**Calculated volume per atom, formation energy, shear modulus and Debye temperature for crystals of space group Cm**

The table below lists the volume per atom, formation energy, shear modulus and Debye temperature of 12 crystals of space group Cm, all calculated with PET-OMAD-S in UPET 0.3.1.

| crystal | volume per atom (Å³) | formation energy (eV/atom) | shear modulus (GPa) | elastic Debye temperature (K) |
|---|---|---|---|---|
| Mg3Cd5Te8 | 33.9 | -0.544 | 11.5 | 155.9 |
| MgCdTe2 | 33.8 | -0.599 | 11.9 | 162.9 |
| Cd4Te3Se | 32.7 | -0.414 | 13.1 | 157.8 |
| Cd8Te6SeS | 32.1 | -0.417 | 13.4 | 161.4 |
| ZnHg3Te2SeS | 28.9 | -0.230 | 14.9 | 154.5 |
| Mg2TeS | 27.4 | -1.083 | 13.9 | 233.5 |
| AlGa3SbAs3 | 24.2 | -0.269 | 34.9 | 302.2 |
| Ga4InAs2P3 | 22.1 | -0.320 | 37.1 | 328.9 |
| AlGa4As2P3 | 21.2 | -0.392 | 41.5 | 371.6 |
| Si2SnC | 17.4 | 0.424 | 43.5 | 401.2 |
| AlB2SbAsP | 17.3 | 0.064 | 57.2 | 459.8 |
| Hf2TaVC2 | 14.0 | -0.590 | 82.2 | 359.0 |

There is a tendency for a higher Debye temperature to go with a smaller volume per atom. It is a tendency, not a strict rule. An example that does not fit is MgCdTe2, whose Debye temperature of 162.9 K is higher than the 154.5 K of ZnHg3Te2SeS, while its volume per atom, at 33.8 Å³, is larger than the 28.9 Å³ of ZnHg3Te2SeS. A further case is Si2SnC compared with Hf2TaVC2. Its Debye temperature is higher, 401.2 K rather than 359.0 K, while its volume per atom is larger, 17.4 Å³ rather than 14.0 Å³.